Calculations with SCAN in VASP 6.6.1 supplied the gap between filled and empty levels and maximum atomic spin moment shown here for 11 point defects in crystals that contain nitrogen. Geometries come from an earlier relaxation with PBE.

```
crystal     crystal structure                                             defect  gap between filled and empty levels (eV)  max. spin moment of an atom (μB)
Mg4Si3SnN8                 C2  Mg-on-Si antisite (site 2 of 2), cell of 32 atoms                                       0.0                              0.32
SrMg2N2                 P-3m1                          C-doped, cell of 30 atoms                                       0.0                              0.33
AlGa5N6                  P31m                  Al interstitial, cell of 37 atoms                                       0.0                              0.20
AlGaInN3                 Pmm2         In vacancy (site 2 of 2), cell of 23 atoms                                       0.4                              0.53
Si5GeN8                   I-4         Si vacancy (site 1 of 2), cell of 27 atoms                                       0.5                              0.55
LiYNCl                    R3m                   H interstitial, cell of 29 atoms                                       0.6                              0.17
AlBN2                   P-4m2                        N vacancy, cell of 31 atoms                                       0.6                              0.15
AlN                  P6_3/mmc                   N interstitial, cell of 49 atoms                                       1.0                              0.29
Si3N4                  P6_3/m                          C-doped, cell of 28 atoms                                       1.2                              0.39
Si2N2O                 Cmc2_1                         Ge-doped, cell of 40 atoms                                       1.4                              0.36
Al3InN4                 P-43m                   N interstitial, cell of 33 atoms                                       1.4                              0.32
```

Comparing maximum atomic spin moment with gap between filled and empty levels across the entries reveals no clear pattern.